Table of minimum optical phonon frequency, density and elastic constant C11 for crystals of two elements

The minimum optical phonon frequency, density and elastic constant C11 given here for 9 crystals of two elements were calculated, with LDA as the method and VASP as the code.

| crystal | structure | min. optical phonon at Γ (cm⁻¹) | density (g/cm³) | C11 (GPa) |
|---|---|---|---|---|
| MgS | wurtzite | 84.4 | 2.13 | 89 |
| AlH3 | R-3c | 285.7 | 1.60 | 95 |
| CdO | P4_2/mnm | 26.0 | 6.49 | 99 |
| InP | wurtzite | 51.6 | 4.88 | 119 |
| Si5Sn | I-4m2 | 78.8 | 3.27 | 161 |
| HfAl3 | Cu3Au type | 202.7 | 6.61 | 197 |
| RuSi | P2_13 | 163.1 | 8.41 | 334 |
| TaP | I4_1md | 144.3 | 11.52 | 382 |
| NiMo3 | Pm-3n | 110.2 | 10.39 | 535 |

In most cases, the crystal with the higher elastic constant C11 also has the higher density. Compare Si5Sn and CdO: Si5Sn has a higher elastic constant C11, 161 GPa against 99 GPa, and still its density of 3.27 g/cm³ is lower than the 6.49 g/cm³ of CdO. Of all entries, NiMo3 has the highest elastic constant C11 (535 GPa), while MgS has the lowest (89 GPa). The densities here come from LDA, which usually gives volumes slightly smaller than measured and therefore densities slightly too high.